Calculated band gap and volume per atom of crystals of space group P4/nmm that contain tellurium

This table covers 6 crystals of space group P4/nmm that contain tellurium. The band gap and volume per atom shown for each were computed with LDA, and the runs were done in SIESTA.

| crystal | band gap (eV) | volume per atom (Å³) |
|---|---|---|
| Cd2TeSe | 0.000 | 24.20 |
| HfSiTe | 0.000 | 20.30 |
| SnPbTeSe | 0.000 | 29.52 |
| NaCuTe | 0.847 | 20.97 |
| NaLiTe | 2.316 | 23.29 |
| KLiTe | 2.634 | 27.60 |

We see no clear trend linking the volume per atom to the band gap in this set. In this table, SnPbTeSe has the largest volume per atom, at 29.52 Å³, and HfSiTe the smallest, at 20.30 Å³.

Band gaps from LDA are usually on the small side compared with measured values.